Table of mean nearest-neighbour distance, longitudinal speed of sound and Debye temperature for crystals of two elements

Each row holds one of 18 crystals of two elements. The columns give mean nearest-neighbour distance, longitudinal speed of sound and Debye temperature. The values come from calculations with PET-OMAD-S in UPET.

```
crystal             mean nearest-neighbour distance (Å)  longitudinal speed of sound (km/s)  elastic Debye temperature (K)
RuC2 (Pmmn)                                        1.68                               8.015                            697
Ga4C3 (R-3m)                                       2.01                               6.541                            549
WN (NiAs type)                                     2.17                               6.382                            561
Si7C (P-4m2)                                       2.21                               8.554                            622
Ta3B2 (P4/mbm)                                     2.23                               5.552                            470
ScN (NiAs type)                                    2.26                               9.288                            811
Cu2As (P4/nmm)                                     2.45                               4.345                            262
TiP (rock salt)                                    2.46                               7.496                            559
PdTe (zinc blende)                                 2.59                               3.503                             97
NbAs (WC type)                                     2.61                               5.736                            420
LiPd3 (Cu3Au type)                                 2.70                               4.708                            325
Pd3Mo2 (Cmcm)                                      2.72                               5.589                            384
Li2Ge5 (P4/mbm)                                    2.72                               4.215                            301
KW3 (Fm-3m)                                        2.81                               3.942                            211
Li3Ag (Cu3Au type)                                 2.85                               3.469                            239
Na2Tl (P6/mmm)                                     3.16                               2.293                            135
SrSn (Cmcm)                                        3.17                               3.432                            203
Sr2Hg (I4/mmm)                                     3.38                               2.626                            154
```

A higher longitudinal speed of sound mostly goes with a higher Debye temperature. This is a tendency, not a strict rule. The tendency fails for PdTe and SrSn. The longitudinal speed of sound is 3.503 km/s for PdTe and 3.432 km/s for SrSn. The Debye temperature is 97 K for PdTe and 203 K for SrSn, so that of PdTe is lower. At 811 K, ScN has the highest Debye temperature in the table. At the other end stands PdTe, with 97 K.